For 8 crystals of space group F-43m we calculated the Fermi velocity, density of states near the Fermi level and mean nearest-neighbour distance with PBEsol in VASP 6.6.1, and the table collects the results.

| crystal | mean Fermi velocity (×10⁵ m/s) | DOS within 0.2 eV of the Fermi level (states/eV per atom) | mean nearest-neighbour distance (Å) |
|---|---|---|---|
| CoNi2W | 2.02 | 1.1 | 2.4656 |
| AlNiCu2 | 8.17 | 0.4 | 2.4702 |
| AlCoCuRu | 2.71 | 1.2 | 2.5053 |
| LiNiRhBi | 3.77 | 0.8 | 2.6817 |
| LiIn2Ag | 11.04 | 0.3 | 2.9483 |
| CdAu2Sn | 11.50 | 0.4 | 2.9596 |
| CaLiTl2 | 6.05 | 0.6 | 3.1830 |
| CaLiPb2 | 6.15 | 0.4 | 3.2964 |

- The density of states near the Fermi level is highest for AlCoCuRu (1.2 states/eV per atom) and lowest for LiIn2Ag (0.3 states/eV per atom).
- In general, a higher density of states near the Fermi level comes with a lower Fermi velocity in this table, with some exceptions.
- AlCoCuRu and CoNi2W go against the trend. AlCoCuRu has the higher density of states near the Fermi level of the two (1.2 states/eV per atom versus 1.1 states/eV per atom), but its Fermi velocity of 2.71 ×10⁵ m/s is higher than the 2.02 ×10⁵ m/s we get for CoNi2W.